Here we look at 6 point defects in crystals that contain indium. Their density of states near the Fermi level, substitution energy and distance to the site's neighbours were calculated with r2SCAN, using the unnamed code, and are given in the table.

```
crystal     crystal structure                      defect  DOS within 0.4 eV of the Fermi level (states/eV per atom)  substitution energy (eV)  mean distance to neighbours (Å)
AlInIr6                P4/mmm  Pd-doped, cell of 32 atoms                                                      0.904                      −0.6                            2.804
InP                 rock salt  Ge-doped, cell of 32 atoms                                                      0.441                       0.9                            2.840
In                     I4/mmm  Hg-doped, cell of 32 atoms                                                      0.404                       0.1                            3.324
In3Ni2                  P-3m1  Cu-doped, cell of 30 atoms                                                      0.317                       0.4                            2.779
GaInSb2                   R3m  Cd-doped, cell of 32 atoms                                                      0.146                       0.5                            2.764
Ga2In2AsN3                R3m  Pb-doped, cell of 32 atoms                                                      0.116                       2.2                            2.299
```

When we compare the substitution energy with the density of states near the Fermi level, we see that a higher substitution energy usually comes with a lower density of states near the Fermi level. This does not hold for Ge-doped InP and Cu-doped In3Ni2, though: the substitution energy of Ge-doped InP is higher (0.9 eV compared with 0.4 eV), yet its density of states near the Fermi level is higher than that of Cu-doped In3Ni2 (0.441 states/eV per atom compared with 0.317 states/eV per atom). Pb-doped Ga2In2AsN3 comes out with the highest substitution energy in the table, 2.2 eV, while Pd-doped AlInIr6 has the lowest, −0.6 eV.

The defects are neutral, and their energies refer to atoms exchanged with the pure elements.